Computed bulk modulus, transverse speed of sound and density for a set of crystals of space group P1 that contain germanium

Calculations with MACE-MPA-0 in MACE yielded the bulk modulus, transverse speed of sound and density of 18 crystals of space group P1 that contain germanium, which are listed below.

<table>
<tr><th>crystal</th><th>bulk modulus (GPa)</th><th>transverse speed of sound (km/s)</th><th>density (g/cm³)</th></tr>
<tr><td>RuOs3GeSn3</td><td>167</td><td>2.4</td><td>13.64</td></tr>
<tr><td>Ru2Os2GeSn3</td><td>160</td><td>2.5</td><td>12.56</td></tr>
<tr><td>Al3PdPt3Ge</td><td>156</td><td>2.1</td><td>11.80</td></tr>
<tr><td>Ru3OsGeSn3</td><td>153</td><td>2.5</td><td>11.48</td></tr>
<tr><td>ZnCd3Si2Ge2O12</td><td>200</td><td>3.9</td><td>6.67</td></tr>
<tr><td>LuScSiGeO7</td><td>145</td><td>3.4</td><td>5.13</td></tr>
<tr><td>Na2Ga2SiGe3O12</td><td>97</td><td>3.4</td><td>4.41</td></tr>
<tr><td>Sc7Ga5Ge6O30</td><td>137</td><td>3.6</td><td>4.39</td></tr>
<tr><td>Li4Ge3SnN4O4</td><td>76</td><td>3.5</td><td>4.21</td></tr>
<tr><td>SiGe3N4O2</td><td>95</td><td>3.9</td><td>4.05</td></tr>
<tr><td>Rb8SiGeO8</td><td>33</td><td>1.3</td><td>3.91</td></tr>
<tr><td>SiGeSnO6</td><td>30</td><td>2.4</td><td>3.81</td></tr>
<tr><td>Mg4SiGe3N8</td><td>133</td><td>4.0</td><td>3.76</td></tr>
<tr><td>Li2Sc2SiGe3O12</td><td>101</td><td>3.4</td><td>3.66</td></tr>
<tr><td>Si14Ge4SnC</td><td>69</td><td>3.4</td><td>3.30</td></tr>
<tr><td>Si3GeN4O2</td><td>112</td><td>5.0</td><td>3.21</td></tr>
<tr><td>Si3GeP4SeO</td><td>45</td><td>3.0</td><td>3.07</td></tr>
<tr><td>HfSi4Ge3O16</td><td>27</td><td>2.6</td><td>3.05</td></tr>
</table>

Crystals with a higher density tend to have a higher bulk modulus as well. One departure from the trend involves Rb8SiGeO8 and Si3GeN4O2: Rb8SiGeO8 has the higher density of the two (3.91 g/cm³ versus 3.21 g/cm³) but the lower bulk modulus (33 GPa versus 112 GPa). Averaged over the 3 crystals that contain ruthenium, the density is 12.56 g/cm³, and over the others 4.56 g/cm³. Whether each of these crystals can actually be prepared lies outside the scope of such calculations, and several of them are known only as hypothetical structures.